**Exercise: formation energy, effective electron mass and volume per atom for a set of crystals of three elements**

We begin with a table of 18 crystals of three elements, giving the formation energy, effective electron mass and volume per atom of each as calculated with r2SCAN in the program VASP.

```
crystal,structure,formation energy (eV/atom),electron mass (mₑ),volume per atom (Å³)
ZrHfO4,P4/nbm,-3.81,0.855,11.0
Ba3Ti2O7,Fmm2,-3.37,1.016,14.4
Al2SiO5,P-1,-3.26,0.417,9.2
AlBO3,R-3c,-3.00,0.996,7.9
HfSnO4,Cmmm,-2.89,0.361,12.3
Sc2CdO4,I-4,-2.82,0.597,17.1
TaInO4,Cmmm,-2.61,0.723,12.4
KHF2,I4/mcm,-2.44,0.573,13.2
Mg5Se2S3,R3m,-1.57,0.253,24.0
Sc3B5N8,Cm,-1.22,1.295,9.5
YVSe4,I4_1/amd,-1.20,0.566,27.8
AlBN2,P-4m2,-1.17,0.401,8.1
KCuO,I4/mmm,-1.11,0.584,19.6
NaLiSe2,P6_3/mmc,-0.98,0.372,22.1
Y2In3N5,Immm,-0.77,0.103,13.5
Zn3HgS4,P3m1,-0.76,0.167,21.0
TlGeI3,R3m,-0.59,0.334,43.6
Zn3HgTe4,P3m1,-0.45,0.080,30.2
```

The effective electron mass and the formation energy broadly move in opposite directions: the crystals with a larger effective electron mass are, for the most part, those with a lower formation energy. This does not hold for every pair. Although the effective electron mass of Sc3B5N8 (1.295 mₑ) is larger than that of Al2SiO5 (0.417 mₑ), the formation energy of Sc3B5N8 is higher: -1.22 eV/atom against -3.26 eV/atom.

A further case runs against the trend. For KCuO the effective electron mass is 0.584 mₑ and for HfSnO4 it is 0.361 mₑ, so KCuO has the larger effective electron mass. Even so, the formation energy of KCuO, -1.11 eV/atom, is higher than the -2.89 eV/atom of HfSnO4. Averaged over the 3 crystals that contain boron, the effective electron mass comes to 0.897 mₑ, compared with 0.467 mₑ for the rest.